## Crystals of space group R3c that contain oxygen: formation energies

For 9 crystals of space group R3c that contain oxygen, the table gives the formation energies calculated with RPA@r2SCAN in VASP. Structures used here come from an earlier relaxation with r2SCAN. No calculation is involved in the mean atomic mass, which is taken from the formula.

```
crystal  mean atomic mass (u)  formation energy (eV/atom)
AlGaO3                   28.9                      −2.758
VGaO3                    33.7                      −2.263
YGaO3                    41.3                      −2.994
ZnGeO3                   37.2                      −1.769
CaTiO3                   27.2                      −3.367
ScAlO3                   24.0                      −3.580
ZnSiO3                   28.3                      −2.351
MgTiO3                   24.0                      −3.174
AlBiO3                   56.8                      −2.328
```

The table shows a tendency for a higher mean atomic mass to go along with a higher formation energy. Not every pair follows this. For YGaO3, the mean atomic mass is higher than for VGaO3 (41.3 u against 33.7 u), but the formation energy is lower (−2.994 eV/atom against −2.263 eV/atom). With −1.769 eV/atom, ZnGeO3 has the highest formation energy listed, while ScAlO3 has the lowest at −3.580 eV/atom.